## Computed ionisation energy and effective electron mass in a set of single layers

The following values of ionisation energy and effective electron mass were obtained by calculation for 9 single layers. All calculations used PBEsol as implemented in GPAW 26.7.0.

| crystal | ionisation energy (eV) | electron mass (mₑ) |
|---|---|---|
| Bi5SbTe9 | 5.26 | 0.089 |
| MgH2O2 | 4.48 | 0.724 |
| SrO | 3.32 | 0.827 |
| CdS | 5.19 | 0.503 |
| Bi2Sb2Te2SeS3 | 5.87 | 0.163 |
| W3MoO8 | 6.42 | 0.401 |
| MnCdCl4 | 6.21 | 0.940 |
| CdF2 | 8.69 | 0.550 |
| Bi4Se5S | 5.90 | 0.113 |

The ionisation energy ranges from 3.32 eV for SrO to 8.69 eV for CdF2. Within this set, the effective electron mass gives no clear indication of the ionisation energy. Of the crystals listed, 3 contain cadmium. Their mean ionisation energy is 6.70 eV, while that of the others is 5.21 eV.